For 10 films with (11-20) faces, the mean nearest-neighbour distance and surface energy given below were obtained from PET-OMat-S calculations performed in UPET.

```
crystal         crystal structure   film  mean nearest-neighbour distance (Å)  surface energy (J/m²)
SiC(11-20)                   R-3m  9.3 Å                               1.7023                    2.5
Ni(11-20)                     hcp  6.2 Å                               2.3748                    2.4
CoNi(11-20)                  R-3m  6.1 Å                               2.3807                    2.4
FeCo(11-20)                  R-3m  6.2 Å                               2.4119                    2.5
NiCu(11-20)                  R-3m  7.4 Å                               2.4231                    2.1
Al4CuRu(11-20)               R-3m  4.0 Å                               2.4584                    1.3
GaInAs2(11-20)                R3m  8.3 Å                               2.5248                    0.4
ScInSe3(11-20)           P6_3/mmc  4.3 Å                               2.6201                    0.2
GaInSb2(11-20)               P3m1  4.5 Å                               2.6931                    0.3
NbAl(11-20)               WC type  5.9 Å                               2.7548                    1.7
```

The mean surface energy is 0.3 J/m² among the 3 crystals that contain indium and 2.1 J/m² among the remainder. A higher surface energy generally goes with a smaller mean nearest-neighbour distance in this set. Comparing FeCo(11-20) with Ni(11-20) gives a counterexample. The surface energy of FeCo(11-20) (2.5 J/m²) exceeds that of Ni(11-20) (2.4 J/m²), while the mean nearest-neighbour distance of FeCo(11-20) (2.4119 Å) is larger than that of Ni(11-20) (2.3748 Å). NbAl(11-20) and GaInAs2(11-20) do not follow the tendency either. The surface energy of NbAl(11-20) (1.7 J/m²) is higher than that of GaInAs2(11-20) (0.4 J/m²), and the mean nearest-neighbour distance of NbAl(11-20) (2.7548 Å) is nevertheless larger than that of GaInAs2(11-20) (2.5248 Å).